Calculated minimum direct gap and ionisation energy for films that contain sulfur

The minimum direct gap and ionisation energy in this table come from rVV10 calculations in Quantum ESPRESSO and cover 6 films that contain sulfur. I used structures that had already been relaxed with PBEsol.

```
crystal,crystal structure,film,minimum direct gap (eV),ionisation energy (eV)
K4TeC4S3N4(010),–,"13 Å, Te at the surface",3.5,5.61
Al2CS(11-20),R3m,6.9 Å,1.2,4.97
Cd2SeS(11-20),P3m1,8.4 Å,1.6,6.04
Sb2TeSeS(010),P2_1/m,8.1 Å,1.2,5.02
KCSN(010),–,"13 Å, S at the surface",4.1,6.02
SnPbSeS(11-20),R3m,6.3 Å,0.6,4.38
```

The largest minimum direct gap in the table belongs to KCSN(010) (4.1 eV), the smallest to SnPbSeS(11-20) (0.6 eV). As a rule, the larger the minimum direct gap, the higher the ionisation energy, although the trend is not strict. K4TeC4S3N4(010) does not fit the trend. Compared with Cd2SeS(11-20), its minimum direct gap is larger (3.5 eV against 1.6 eV), while its ionisation energy is lower (5.61 eV against 6.04 eV). Of the entries, 3 contain selenium. Their mean minimum direct gap is 1.1 eV, while the other crystals come to 2.9 eV.